We calculated band gap and effective hole mass for 9 crystals that contain beryllium. The method was PBEsol, and the program was VASP.

```
crystal        structure  band gap (eV)  hole mass (mₑ)
BeAl2C2            P-3m1          0.951           0.511
CaBeO2             I-42d          4.848           1.259
BeSiAs2            I-42d          0.897           0.218
Be3HgSe2S2           R3m          0.444           0.348
Be4SO3              Imma          3.849           0.798
Mg2BeCd2HgSe6         Pm          1.019           0.277
La2BeAs2Te         P-6m2          1.111           0.446
Zn3Be3Se5S          P3m1          2.032           0.399
Mg2BeCd4Se7          R3m          0.962           0.343
```

Sorting by the band gap roughly sorts the crystals by the effective hole mass as well, in the same direction. One exception involves Mg2BeCd2HgSe6 and BeAl2C2. Of the two, Mg2BeCd2HgSe6 has the larger band gap, 1.019 eV to 0.951 eV. Its effective hole mass, at 0.277 mₑ, is smaller than the 0.511 mₑ of BeAl2C2. Averaged over the 4 crystals that contain selenium, the effective hole mass is 0.342 mₑ. The remaining crystals give 0.646 mₑ.

These results do not tell us whether every crystal here can be made. Some of them exist only on paper.